The values below are calculated with LDA in CP2K and cover the volume per atom, density and band gap of 12 crystals of space group P-42m. The mean atomic mass is fixed by the formula and needs no calculation.

| crystal | volume per atom (Å³) | density (g/cm³) | band gap (eV) | mean atomic mass (u) |
|---|---|---|---|---|
| Hg4Te2SeS | 30.039 | 8.1 | 0.00 | 146 |
| Tl5CuSe8 | 27.587 | 7.4 | 0.00 | 123 |
| Cd4Te2SeS | 29.563 | 5.7 | 0.35 | 102 |
| Zn4Te2SeS | 23.634 | 5.5 | 0.89 | 78 |
| AlGa2InAs4 | 23.509 | 5.1 | 0.44 | 73 |
| AlGaIn2P4 | 22.238 | 4.2 | 1.14 | 56 |
| Si5GeSn2 | 22.832 | 4.1 | 0.31 | 56 |
| AlGa2InP4 | 20.997 | 4.0 | 1.35 | 51 |
| Al4SbAs2P | 23.123 | 3.7 | 0.63 | 51 |
| Si5Ge2C | 17.173 | 3.6 | 0.00 | 37 |
| Si5GeC2 | 14.354 | 3.4 | 0.00 | 30 |
| TiSi2SnS8 | 21.066 | 3.1 | 0.00 | 40 |

Knowing the band gap of a crystal here says little about its density. Along Zn4Te2SeS 0.89 eV, Cd4Te2SeS 0.35 eV, Hg4Te2SeS 0.00 eV, one element descends its group and the band gap falls with each step. LDA usually underestimates band gaps relative to measurement. The densities here are likely slightly too high, since LDA usually gives volumes slightly below the measured ones.